Crystals of space group R3m that contain boron: shear modulus, elastic constant C12 and minimum optical phonon frequency

Using MACE-MPA-0 as implemented in MACE, the shear modulus, elastic constant C12 and minimum optical phonon frequency of 7 crystals of space group R3m that contain boron were calculated. The results are shown below. The mean atomic mass is not a result of the calculations but follows directly from the formula.

<table>
<tr><th>crystal</th><th>shear modulus (GPa)</th><th>C12 (GPa)</th><th>min. optical phonon at Γ (cm⁻¹)</th><th>mean atomic mass (u)</th></tr>
<tr><td>InBSbAs</td><td>20.83</td><td>39</td><td>58.0</td><td>81</td></tr>
<tr><td>InBP2</td><td>22.46</td><td>42</td><td>83.1</td><td>47</td></tr>
<tr><td>InBSbN</td><td>22.06</td><td>44</td><td>65.2</td><td>65</td></tr>
<tr><td>InB4Sb4As</td><td>14.55</td><td>52</td><td>25.3</td><td>72</td></tr>
<tr><td>B7Sb3P4</td><td>58.96</td><td>87</td><td>49.3</td><td>40</td></tr>
<tr><td>B5P4N</td><td>87.50</td><td>129</td><td>122.9</td><td>19</td></tr>
<tr><td>TaMnB4</td><td>187.27</td><td>145</td><td>172.0</td><td>47</td></tr>
</table>

The elastic constant C12 is highest for TaMnB4 and lowest for InBSbAs, with values of 145 GPa and 39 GPa. Where the shear modulus is higher, the elastic constant C12 is mostly higher as well. For InBP2 (shear modulus 22.46 GPa, elastic constant C12 42 GPa) and InB4Sb4As (shear modulus 14.55 GPa, elastic constant C12 52 GPa), the tendency fails: the higher shear modulus belongs to InBP2, yet its elastic constant C12 is lower. For the 4 crystals in the table that contain indium, the mean elastic constant C12 comes to 44 GPa. The remaining crystals have a mean of 120 GPa.